A table of density of states near the Fermi level and Fermi velocity for crystals that contain copper

For this table we took 11 crystals that contain copper and ran PBEsol calculations in FLEUR MaX-R8.1 to get their density of states near the Fermi level and Fermi velocity. The mean atomic mass in the table was not a calculated result. It followed directly from the formula.

| crystal | structure | DOS within 0.2 eV of the Fermi level (states/eV per atom) | mean atomic mass (u) | mean Fermi velocity (×10⁵ m/s) |
|---|---|---|---|---|
| AlCuRe2 | Pmmm | 0.9 | 115.74 | 4.57 |
| In3Cu | Cu3Au type | 0.4 | 102.00 | 12.75 |
| Al2Cu | P4/mmm | 0.3 | 39.17 | 10.20 |
| Ti2AlCu | Pmmm | 1.0 | 46.57 | 3.16 |
| AlCuAgIr | P3m1 | 0.4 | 97.65 | 6.67 |
| Cu3Si | Fm-3m | 0.2 | 54.68 | 10.93 |
| CuPtTe2 | P4/mmm | 0.6 | 128.46 | 8.54 |
| Cu2SeS | P-6m2 | 0.7 | 59.53 | 4.78 |
| AlCu2Au | Heusler | 0.3 | 87.76 | 12.42 |
| Co3Cu | Pmmm | 1.1 | 60.09 | 2.79 |
| InCu | P3m1 | 0.4 | 89.18 | 8.88 |

When we lined up Fermi velocity against density of states near the Fermi level, the crystals with a higher Fermi velocity mostly had a lower density of states near the Fermi level, though not in every case. Take In3Cu and Al2Cu. In3Cu had a higher Fermi velocity (12.75 ×10⁵ m/s vs. 10.20 ×10⁵ m/s) but a higher density of states near the Fermi level (0.4 states/eV per atom vs. 0.3 states/eV per atom), which went against the trend.